Band gap and volume per atom results for crystals of space group Cc

Calculations with PBE in the unnamed plane-wave code were carried out for 7 crystals of space group Cc. The table lists the resulting band gap and volume per atom.

```
crystal,band gap (eV),volume per atom (Å³)
Cs,0.00,116.2
AlIn2As3,0.19,27.3
Ga2BAs3,0.94,19.9
BeCd2Te3,1.27,31.0
HfTaN3,1.38,13.0
BeCd2S3,1.82,21.4
ZnBe2O3,3.55,8.5
```

As a rule, where the volume per atom was larger, the band gap was smaller. The trend did not hold for BeCd2Te3 compared with AlIn2As3. Although BeCd2Te3 had the larger volume per atom (31.0 Å³ versus 27.3 Å³), its band gap (1.27 eV) was larger than that of AlIn2As3 (0.19 eV). The largest volume per atom in the table belonged to Cs, at 116.2 Å³, and the smallest to ZnBe2O3, at 8.5 Å³.